Below are densities of states near the Fermi level for 6 crystals of space group P4/mmm. The values come from BLYP calculations run in SIESTA 5.4.2. Geometries were taken from r2SCAN relaxations done before these calculations. Mean atomic masses come from the formulas, not from the calculations.

| crystal | DOS within 0.2 eV of the Fermi level (states/eV per atom) | mean atomic mass (u) |
|---|---|---|
| Al6CuPt | 0.4 | 52.6 |
| WMoS6 | 0.6 | 59.0 |
| HfTiCN | 0.3 | 63.1 |
| TiAlRu2 | 0.6 | 69.2 |
| TiAlRh2 | 0.7 | 70.2 |
| GaAgRe2 | 0.9 | 137.5 |

Density of states near the Fermi level and mean atomic mass tend to rise together. A higher density of states near the Fermi level usually comes with a higher mean atomic mass. The tendency does not always hold. For Al6CuPt, the density of states near the Fermi level is higher than for HfTiCN (0.4 states/eV per atom against 0.3 states/eV per atom), and still its mean atomic mass is lower (52.6 u against 63.1 u). GaAgRe2 has the highest density of states near the Fermi level in the table, 0.9 states/eV per atom. HfTiCN has the lowest, 0.3 states/eV per atom.